# Crystals of two elements: elastic constant C13, Poisson's ratio and basal-plane product of resistivity and mean free path

Calculated values (PBEsol, the unnamed code) of the elastic constant C13, Poisson's ratio and basal-plane product of resistivity and mean free path for 6 crystals of two elements follow.

```
crystal           C13 (GPa)  Poisson's ratio  basal-plane product of resistivity and mean free path (×10⁻¹⁶ Ω m²)
Al3W2 (I4/mmm)       118.71            0.323                                                                 11.3
NbAl3 (I4/mmm)        50.24            0.176                                                                 79.6
In2Ir (I4/mcm)        74.25            0.326                                                                  9.0
InPd5 (R32)          127.64            0.367                                                                  9.0
Na2Zn (I4/mcm)         9.33            0.263                                                                 23.1
NaIn2 (P6_3/mmc)      21.67            0.317                                                                 22.7
```

On the whole, as basal-plane product of resistivity and mean free path rises, Poisson's ratio falls, with some departures. Poisson's ratio ranges from 0.176 for NbAl3 to 0.367 for InPd5. The 3 crystals that contain indium have a mean Poisson's ratio of 0.337, the others one of 0.254.